### Calculated lattice parameter a, formation energy and density of crystals of space group R3m that contain tellurium

Listed are 8 crystals of space group R3m that contain tellurium together with their lattice parameter a, formation energy and density. The numbers come from calculations with PBE+D3, run in SIESTA.

| crystal | a (Å) | formation energy (eV/atom) | density (g/cm³) |
|---|---|---|---|
| In2TeSe | 4.2538 | -0.4483 | 5.42 |
| Zn5Te4Se | 4.3021 | -0.3458 | 5.42 |
| InTe | 4.3922 | -0.3622 | 5.45 |
| MgZn4Te5 | 4.3993 | -0.4035 | 5.09 |
| BiSbTe3 | 4.4111 | -0.1956 | 6.93 |
| Cd5Te4Se | 4.5694 | -0.3873 | 5.68 |
| Hg5Te4Se | 4.5949 | -0.1807 | 7.75 |
| Hg6PbTe7 | 4.6865 | -0.1482 | 7.27 |

By and large, the density and the lattice parameter a rise together here: where the density is higher, the lattice parameter a is usually larger too. There are exceptions, In2TeSe among them. Its density (5.42 g/cm³) is higher than that of MgZn4Te5 (5.09 g/cm³), while its lattice parameter a (4.2538 Å) is smaller than that of MgZn4Te5 (4.3993 Å).